The following table reports calculated formation energy, maximum zone-centre phonon frequency without LO shift and transverse speed of sound for 9 crystals of space group P4/mmm, obtained with PET-OMAD-S in UPET 0.3.1.

```
crystal,formation energy (eV/atom),"max. phonon at Γ, no LO shift (cm⁻¹)",transverse speed of sound (km/s)
NbWSi4,-0.51,396.45,4.18
Ti2NbAl5,-0.36,326.71,4.08
TiAl,-0.41,304.07,3.96
TiMoN2,-1.10,563.06,3.95
Ca6AsPCl6,-2.06,290.42,3.33
Al3Cu,-0.09,283.24,3.07
Li2MgSb,-0.43,314.47,2.92
TaW2Mo,-0.06,227.90,2.37
CdCu2Ag,0.06,196.45,1.94
```

Of all entries, the transverse speed of sound is highest for NbWSi4, at 4.18 km/s, and lowest for CdCu2Ag, at 1.94 km/s. In general, the transverse speed of sound increases with the maximum zone-centre phonon frequency without LO shift, so that a higher maximum zone-centre phonon frequency without LO shift mostly goes along with a higher transverse speed of sound. For TiMoN2 and Ti2NbAl5 the trend is reversed: TiMoN2 has the higher maximum zone-centre phonon frequency without LO shift of the two (563.06 cm⁻¹ against 326.71 cm⁻¹), while its transverse speed of sound is lower (3.95 km/s against 4.08 km/s). The 3 crystals that contain titanium have a mean transverse speed of sound of 4.00 km/s, compared with 2.97 km/s for the remaining crystals.